This table collects calculated density of states near the Fermi level and maximum atomic spin moment for 11 point defects in crystals that contain nickel, obtained with r2SCAN+rVV10 in the unnamed code.

\begin{tabular}{lrrrr}
\hline
crystal & crystal structure & defect & DOS within 0.4 eV of the Fermi level (states/eV per atom) & max. spin moment of an atom (μB) \\
\hline
Ni3Pt & Cu3Au type & Au-doped, cell of 32 atoms & 1.1 & 0.9 \\
AlNi & CsCl type & Co-doped, cell of 32 atoms & 0.5 & 2.1 \\
FeNi3 & Cu3Au type & Au-doped, cell of 32 atoms & 0.6 & 3.2 \\
InNi & CsCl type & 25\% Co & 0.4 & 1.5 \\
AlNi7 & Fm-3m & Zn-doped, cell of 32 atoms & 1.0 & 0.8 \\
MnNi & CsCl type & Fe-doped, cell of 32 atoms & 0.6 & 3.9 \\
Al4CoNi3 & P4/mmm & Fe-doped, cell of 64 atoms & 0.4 & 1.2 \\
NiPdGe & P4/nmm & 25\% Fe & 0.3 & 2.2 \\
Fe4Co3Ni & Im-3m & Mn-doped, cell of 32 atoms & 0.6 & 3.1 \\
Ni & fcc & Cr-doped, cell of 27 atoms & 1.2 & 2.5 \\
Fe2NiB3 & Cmcm & 12.5\% Mn & 0.4 & 2.1 \\
\hline
\end{tabular}

Of all entries, Fe-doped MnNi has the largest maximum atomic spin moment, 3.9 μB, and Zn-doped AlNi7 the smallest, 0.8 μB. The data give no sign of a clear connection between density of states near the Fermi level and maximum atomic spin moment. The 3 crystals that contain aluminium have a mean maximum atomic spin moment of 1.4 μB, the others a mean of 2.4 μB.